The table gives effective electron mass and band gap for 19 crystals that contain zinc, calculated with r2SCAN+D3(BJ) in GPAW.

| crystal | structure | electron mass (mₑ) | band gap (eV) |
|---|---|---|---|
| MgZnBrN | R3m | 0.189 | 1.8 |
| ZnS | wurtzite | 0.200 | 2.9 |
| Zn2PI | P3m1 | 0.222 | 1.3 |
| ZnBe2CdTeSe3 | Pmm2 | 0.224 | 1.6 |
| ZnPS3 | C2/m | 0.325 | 2.5 |
| ZnCdBr2Cl2 | Cm | 0.329 | 3.8 |
| CaZn2P2 | P-3m1 | 0.334 | 1.1 |
| ZnCdH4O4 | P2/m | 0.346 | 2.6 |
| ZnSnO2 | P4/nmm | 0.359 | 1.5 |
| ZnH2O2 | P-3m1 | 0.361 | 3.2 |
| Zn3CdCl8 | R-3m | 0.379 | 4.7 |
| ZnCd2Cl6 | P-3m1 | 0.381 | 4.3 |
| ZnSn2O3 | Cmm2 | 0.488 | 0.8 |
| MgZnI4 | P2/m | 0.523 | 2.4 |
| ZnH6C2 | P2_1/c | 0.765 | 4.7 |
| Zn3Bi2S2Cl8 | C2/m | 0.775 | 3.0 |
| K2ZnSiH8 | P3m1 | 0.880 | 2.7 |
| TiZnAs2S8 | C2 | 1.037 | 0.6 |
| ZnCdSn2O4 | Imm2 | 2.551 | 1.0 |

Knowing the band gap of a crystal in this table says little about its effective electron mass. At the top of the range in effective electron mass stands ZnCdSn2O4, with 2.551 mₑ. At the bottom stands MgZnBrN, with 0.189 mₑ. The 3 crystals that contain tin have a mean effective electron mass of 1.133 mₑ. The others average 0.454 mₑ.